## Numerical experiment: maximum atomic spin moment and maximum gap near the Fermi level of nitrogen-doped crystals

The following table gives the maximum atomic spin moment and maximum gap near the Fermi level of 8 nitrogen-doped crystals. The values are results of HSE06@PBE calculations carried out in GPAW. No relaxation was performed at this stage. The structures had already been relaxed with PBEsol.

\begin{tabular}{lrrrr}
\hline
crystal & crystal structure & defect & max. spin moment of an atom (μB) & max. gap near the Fermi level (eV) \\
\hline
Y2TaNbO8 & P1 & N-doped, cell of 24 atoms & 0.22 & 2.368 \\
La3YO6 & P3m1 & N-doped, cell of 30 atoms & 0.23 & 2.929 \\
Ba3Sr3P4O16 & C2/m & N-doped, cell of 26 atoms & 0.26 & 3.946 \\
Al2O3 & R-3c & N-doped, cell of 40 atoms & 0.27 & 4.316 \\
SiO2 & rutile & N-doped, cell of 24 atoms & 0.29 & 4.439 \\
GeSn3O8 & Pmmm & N-doped, cell of 24 atoms & 0.30 & 2.420 \\
Cs2O & Pnnm & N-doped, cell of 24 atoms & 0.30 & 1.710 \\
SnO2 & P4\_2/mnm & N-doped, −0.8\% biaxial strain in the (001) plane, cell of 24 atoms & 0.31 & 2.810 \\
\hline
\end{tabular}

The maximum atomic spin moment and the maximum gap near the Fermi level show no evident connection here. The maximum gap near the Fermi level ranges from 1.710 eV for N-doped Cs2O to 4.439 eV for N-doped SiO2.